The table below covers 9 crystals of space group I4/mmm and gives the elastic constant C11 and elastic constant C33 of each. PBEsol calculations in the unnamed plane-wave code supply every value.

| crystal | C11 (GPa) | C33 (GPa) |
|---|---|---|
| Sc2AlN3 | 447.58 | 408 |
| Sc2InN3 | 399.47 | 337 |
| Al4CoNiRu2 | 364.34 | 333 |
| Nb2Mo | 357.69 | 325 |
| Sc2CuO4 | 392.97 | 303 |
| Al4CuW | 160.22 | 289 |
| AlCuPt2 | 310.61 | 268 |
| Ce2CuO4 | 281.07 | 258 |
| InAu2 | 113.36 | 238 |

The elastic constant C11 ranges from 113.36 GPa for InAu2 to 447.58 GPa for Sc2AlN3. A higher elastic constant C33 generally goes with a higher elastic constant C11 in this table. Compare Al4CoNiRu2 with Sc2CuO4: Al4CoNiRu2 has a higher elastic constant C33 (333 GPa against 303 GPa), and still its elastic constant C11 is lower (364.34 GPa against 392.97 GPa). The mean elastic constant C11 is 413.34 GPa among the 3 crystals that contain scandium and 264.55 GPa among the others.